Computed ionisation energy, electron affinity and minimum direct gap of films that contain selenium

The table lists 10 films that contain selenium. For each, the ionisation energy, electron affinity and minimum direct gap come from LAK calculations run in VASP. Structure relaxation was done earlier, with LDA.

| crystal | crystal structure | film | ionisation energy (eV) | electron affinity (eV) | minimum direct gap (eV) |
|---|---|---|---|---|---|
| BeSe(110) | zinc blende | 9.0 Å | 6.298 | 3.280 | 3.78 |
| CdSe(10-10) | wurtzite | 14.8 Å | 5.921 | 4.147 | 1.77 |
| TlSe(101) | I4/mcm | 10.3 Å | 5.197 | 4.275 | 1.13 |
| Cd2Pb5Se7(110) | – | 15 Å, Cd at the surface | 4.961 | 4.548 | 0.93 |
| Zn3Cd2Se2S3(11-20) | R3m | 5.9 Å | 6.222 | 3.506 | 2.72 |
| PbSe(110) | – | 15 Å, Pb at the surface | 4.516 | 3.974 | 0.54 |
| Ag2Se(100) | Cmcm | 9.0 Å | 5.684 | 4.494 | 1.20 |
| Zn2TeSe(11-20) | P3m1 | 8.2 Å | 5.679 | 2.997 | 2.68 |
| Sn2Pb5Se7(110) | – | 15 Å, Sn at the surface | 4.831 | 4.350 | 0.48 |
| CdPbTeSe(11-20) | R3m | 8.5 Å | 4.860 | 3.559 | 1.61 |

There is a tendency for the ionisation energy to be higher in crystals whose minimum direct gap is larger. Not every pair follows the tendency. CdPbTeSe(11-20) has a larger minimum direct gap than TlSe(101) (1.61 eV against 1.13 eV), yet its ionisation energy of 4.860 eV is lower than the 5.197 eV of TlSe(101). The mean minimum direct gap is 0.89 eV for the 4 crystals that contain lead and 2.21 eV for the remainder.